## Comparing crystals of two elements by Debye temperature, density and volume per atom

None of the numbers below were measured. The Debye temperature, density and volume per atom of these 12 crystals of two elements were calculated with PBEsol in Quantum ESPRESSO. The mean atomic mass is simply worked out from the formula, not calculated like the other properties.

```
crystal	structure	elastic Debye temperature (K)	density (g/cm³)	volume per atom (Å³)	mean atomic mass (u)
FeCo3	Cu3Au type	509.88	9.099	10.61	58
FeSi	P2_13	728.93	6.529	10.67	42
Cr3Si	Pm-3n	732.01	6.872	11.12	46
NbCo3	Cu3Au type	579.19	9.714	11.53	67
Li3As	Fm-3m	474.35	2.833	14.03	24
GaPd	CsCl type	240.09	10.176	14.37	88
PtAs2	Pa-3	371.35	10.716	17.82	115
ZnSe	rock salt	304.99	6.565	18.26	72
Si3Ge	Fmm2	452.38	2.988	21.80	39
In2Ge	antifluorite	91.64	6.528	25.63	101
NaBr	rock salt	217.19	3.277	26.07	51
AgI	rock salt	155.70	7.277	26.79	117
```

No crystal in the table exceeds the Debye temperature of Cr3Si, at 732.01 K, and none falls below that of In2Ge, at 91.64 K. Look down the table and a trend appears: crystals whose Debye temperature is higher usually have a volume per atom that is smaller.

The trend does not hold for Si3Ge and GaPd. With 452.38 K against 240.09 K, Si3Ge is the one whose Debye temperature is higher, but its volume per atom is larger (21.80 Å³ against 14.37 Å³). Averaged over the 3 crystals that contain silicon, the Debye temperature is 637.77 K. Averaged over all the others, it is 327.15 K.